Below you'll find 8 crystals of three elements with their band gaps. These are calculated values. The method was revPBE+D3, run in PySCF 2.15.1. The geometries come from an earlier relaxation with PBE. That is not the method behind the values here. The mean atomic mass column comes straight from the formula, not from any calculation.

```
crystal   structure  band gap (eV)  mean atomic mass (u)
Al2AsP          R3m          1.570                    40
Li7Ag2N3       R-3m          0.729                    26
GaAlP2         P3m1          1.596                    40
Li7Au2N3       R-3m          0.389                    40
AlBP2          P3m1          0.579                    25
AlInP2         P3m1          1.476                    51
Ga2AsP          R3m          0.747                    61
In2AsP          R3m          0.000                    84
```

The band gap ranges from 0.000 eV for In2AsP to 1.596 eV for GaAlP2. I see no clear relation between mean atomic mass and band gap in this table. The 4 crystals that contain aluminium have a mean band gap of 1.305 eV. The others average 0.466 eV. Band gaps calculated with revPBE+D3 are usually smaller than measured ones.